**Calculated distance to the site's neighbours and change in volume per atom of point defects in crystals that contain indium**

We calculated the distance to the site's neighbours and change in volume per atom of 9 point defects in crystals that contain indium with PBE, using VASP, and the results are given below.

\begin{tabular}{lrrrr}
\hline
crystal & crystal structure & defect & mean distance to neighbours (Å) & change in volume (\%) \\
\hline
AlGaIn2O6 & R3 & Cd-doped, cell of 40 atoms & 2.26 & 3.246 \\
GaIn2As3 & P3m1 & Sn-doped, cell of 24 atoms & 2.68 & 1.088 \\
AlGa2InSb4 & Pm & Sn-doped, cell of 32 atoms & 2.87 & 0.613 \\
Ga2InN3 & P3m1 & C-doped, cell of 36 atoms & 2.00 & 0.563 \\
AlGa2InO6 & R3 & Si-doped, cell of 40 atoms & 1.84 & 0.189 \\
GaInSbP & Pmm2 & 25\% Hf & 2.67 & -0.143 \\
AlIn5Sb6 & Cm & 6.67\% Cd & 2.82 & -0.329 \\
In2CdO4 & spinel & Ti-doped, cell of 28 atoms & 2.02 & -1.052 \\
Sc2InN3 & P-3m1 & Al-doped, cell of 36 atoms & 2.16 & -1.980 \\
\hline
\end{tabular}

In this set, the distance to the site's neighbours did not follow the change in volume per atom in any recognisable pattern. For change in volume per atom, the extremes were Cd-doped AlGaIn2O6 at 3.246 % and Al-doped Sc2InN3 at -1.980 %. Averaged over the 6 crystals that contain gallium, the change in volume per atom was 0.926 %, compared with -1.120 % for the others.